Calculated Young's modulus, maximum zone-centre phonon frequency without LO shift, elastic constant C33 and elastic constant C12 for crystals of space group R3m

This table reports calculated Young's modulus, maximum zone-centre phonon frequency without LO shift, elastic constant C33 and elastic constant C12 for 8 crystals of space group R3m. The calculations used PET-OMAD-S in UPET 0.3.1.

```
crystal      Young's modulus (GPa)  max. phonon at Γ, no LO shift (cm⁻¹)  C33 (GPa)  C12 (GPa)
MgZn4Te5                     51.46                                283.93       83.1      31.84
CdSnAsP                      41.19                                284.10       88.3      52.97
ZnIn4As4S                    62.98                                297.99      101.8      38.48
ZnGa4As4S                    92.29                                335.07      130.3      41.02
ZnAl4As4S                    90.15                                438.65      130.8      44.19
Be2Cd2HgTe5                  46.22                                479.81       95.3      29.55
GeSn2C                       88.29                                519.43      156.7      46.96
SiSn2C5                     122.25                               1133.80      350.4     153.38
```

Among the entries, the highest Young's modulus belongs to SiSn2C5, at 122.25 GPa, and the lowest to CdSnAsP, at 41.19 GPa. Crystals with a higher Young's modulus tend to have a higher elastic constant C33.

ZnGa4As4S and GeSn2C run counter to this trend. The Young's modulus is 92.29 GPa for ZnGa4As4S and 88.29 GPa for GeSn2C, whereas the elastic constant C33 is 130.3 GPa and 156.7 GPa, so that the elastic constant C33 of ZnGa4As4S is lower despite its higher Young's modulus. Replacing one element by its heavier group homologue, as in ZnAl4As4S 90.15 GPa, ZnGa4As4S 92.29 GPa, ZnIn4As4S 62.98 GPa, changes the Young's modulus in no single direction. The calculations say nothing about whether all of these crystals can be made, and some of them exist only on paper.